For 10 crystals that contain lead, the minimum direct gaps were calculated in VASP at the LAK level and are listed in the table. The crystal structures were relaxed beforehand with rev-vdW-DF2. The column for mean atomic mass is taken from the formula of each crystal rather than calculated.

| crystal | minimum direct gap (eV) | mean atomic mass (u) |
|---|---|---|
| PbI2 (Cmce) | 2.801 | 153.7 |
| PbSe (rock salt) | 1.004 | 143.1 |
| Pb3SeO6 (Cmcm) | 2.221 | 79.7 |
| SnPbO2 (Pma2) | 2.299 | 89.5 |
| PbCl2 (Cmce) | 3.619 | 92.7 |
| PbSe (NiAs type) | 0.508 | 143.1 |
| Pb2Sb2O5 (P-3m1) | 0.601 | 82.0 |
| LaTaPb2O6 (Pmm2) | 2.427 | 83.0 |
| CdPbO2 (P4/nmm) | 2.088 | 87.9 |
| Pb2SbAsTe5 (P3m1) | 0.432 | 138.8 |

We see no clear link between the mean atomic mass and the minimum direct gap among these crystals. Of all entries, PbCl2 reaches the largest minimum direct gap with 3.619 eV, while Pb2SbAsTe5 stays at 0.432 eV, the smallest value listed. Similar mean atomic masses do not imply similar minimum direct gaps: Pb2Sb2O5 and LaTaPb2O6 have mean atomic masses of 82.0 u and 83.0 u but minimum direct gaps of 0.601 eV and 2.427 eV.